Using r2SCAN in VASP, I worked out the minimum direct gap, formation energy and mean nearest-neighbour distance for 11 crystals of four elements, and these calculated values make up the table below.

```json
[
  {"crystal": "AlIn2Sb2As", "structure": "I-4m2", "minimum direct gap (eV)": 0.456, "formation energy (eV/atom)": -0.2827, "mean nearest-neighbour distance (Å)": 2.6780},
  {"crystal": "AlGaIn4N6", "structure": "P3", "minimum direct gap (eV)": 0.799, "formation energy (eV/atom)": -0.4303, "mean nearest-neighbour distance (Å)": 2.0057},
  {"crystal": "Cd4Te2SeS", "structure": "Cm", "minimum direct gap (eV)": 0.897, "formation energy (eV/atom)": -0.6389, "mean nearest-neighbour distance (Å)": 2.6580},
  {"crystal": "In5PS4Cl2", "structure": "Amm2", "minimum direct gap (eV)": 1.155, "formation energy (eV/atom)": -0.5493, "mean nearest-neighbour distance (Å)": 2.5692},
  {"crystal": "Pb4Te2SeS", "structure": "P3m1", "minimum direct gap (eV)": 1.234, "formation energy (eV/atom)": -0.4320, "mean nearest-neighbour distance (Å)": 2.9672},
  {"crystal": "Zr2SiGeO8", "structure": "C2/m", "minimum direct gap (eV)": 1.865, "formation energy (eV/atom)": -2.9141, "mean nearest-neighbour distance (Å)": 1.8705},
  {"crystal": "Cs6IClO2", "structure": "P-6m2", "minimum direct gap (eV)": 2.164, "formation energy (eV/atom)": -1.5407, "mean nearest-neighbour distance (Å)": 3.0493},
  {"crystal": "GaInB2N4", "structure": "P-42m", "minimum direct gap (eV)": 2.286, "formation energy (eV/atom)": -0.3258, "mean nearest-neighbour distance (Å)": 1.7503},
  {"crystal": "YScGa2N4", "structure": "R-3m", "minimum direct gap (eV)": 2.287, "formation energy (eV/atom)": -1.0642, "mean nearest-neighbour distance (Å)": 2.2130},
  {"crystal": "SrTi2SnO6", "structure": "P4mm", "minimum direct gap (eV)": 2.502, "formation energy (eV/atom)": -2.9441, "mean nearest-neighbour distance (Å)": 2.0088},
  {"crystal": "ZrHf2GeO8", "structure": "P2", "minimum direct gap (eV)": 4.416, "formation energy (eV/atom)": -3.2882, "mean nearest-neighbour distance (Å)": 1.9707}
]
```

The formation energy ranges from −3.2882 eV/atom for ZrHf2GeO8 up to −0.2827 eV/atom for AlIn2Sb2As. In most cases a higher formation energy goes with a smaller minimum direct gap. GaInB2N4 and Cd4Te2SeS are a case where the tendency fails, since GaInB2N4 has the higher formation energy (−0.3258 eV/atom compared with −0.6389 eV/atom) but a minimum direct gap that is larger (2.286 eV compared with 0.897 eV). Taking the 4 crystals that contain oxygen on their own gives a mean formation energy of −2.6718 eV/atom, while the rest of the table averages −0.5319 eV/atom.